## The shear modulus, minimum optical phonon frequency, bulk modulus and longitudinal speed of sound of crystals of space group Pnma

Here are 10 crystals of space group Pnma with their shear modulus, minimum optical phonon frequency, bulk modulus and longitudinal speed of sound. None of these numbers were measured. They come from MACE-MPA-0 calculations run in MACE 0.3.16.

| crystal | shear modulus (GPa) | min. optical phonon at Γ (cm⁻¹) | bulk modulus (GPa) | longitudinal speed of sound (km/s) |
|---|---|---|---|---|
| MnAsS | 9.68 | 39.4 | 27.5 | 3.1 |
| LaLuSe3 | 25.14 | 23.3 | 55.0 | 3.7 |
| Ba2CdO3 | 30.14 | 43.7 | 70.4 | 4.2 |
| BaGaBO4 | 40.82 | -117.6 | 97.8 | 5.5 |
| SrGaBO4 | 51.63 | -85.3 | 111.2 | 6.3 |
| MgRuO3 | 57.31 | -78.1 | 179.6 | 6.8 |
| Ga2SiO5 | 60.47 | 84.6 | 125.5 | 6.9 |
| YGaO3 | 81.73 | 103.3 | 178.2 | 6.9 |
| TiTaSi | 95.13 | 93.7 | 175.9 | 5.9 |
| ZrTaSi | 99.06 | 92.0 | 163.1 | 5.6 |

Crystals with a higher shear modulus mostly have a higher bulk modulus as well. The rule is not strict, though. The tendency does not hold for ZrTaSi and MgRuO3. With 99.06 GPa against 57.31 GPa, ZrTaSi has the higher shear modulus, but with 163.1 GPa against 179.6 GPa, its bulk modulus is lower.

A minus sign in this table has a special meaning. It marks an imaginary phonon frequency. Such a frequency tells us the structure cannot stay stable as it is.